# Band gaps of crystals of space group R3m

We calculated the band gaps of 9 crystals of space group R3m with G0W0@PBE, using VASP, and list them in the table. The geometries were taken from an earlier relaxation with PBEsol, a method different from the one used here. The mean atomic mass in the table is not a result of the calculations but follows directly from the formula.

```
crystal   band gap (eV)  mean atomic mass (u)
KNO3              7.161                  20.2
Al2O3             6.579                  20.4
ScAlO3            6.416                  24.0
ScZnGaO4          4.245                  34.9
GaAlN2            4.089                  31.2
GaBN2             4.071                  27.1
AgNO3             3.946                  34.0
Ca2TeSe           3.870                  71.7
TlBiTeSe          0.473                 155.0
```

Crystals with a higher mean atomic mass tend to have a smaller band gap. Not every pair fits, however. Compared with GaBN2, ScZnGaO4 has the higher mean atomic mass, 34.9 u against 27.1 u, and still its band gap of 4.245 eV is larger than the 4.071 eV of GaBN2. The 5 crystals that contain oxygen have a mean band gap of 5.669 eV, against 3.126 eV for the others. The band gap ranges from 0.473 eV for TlBiTeSe up to 7.161 eV for KNO3.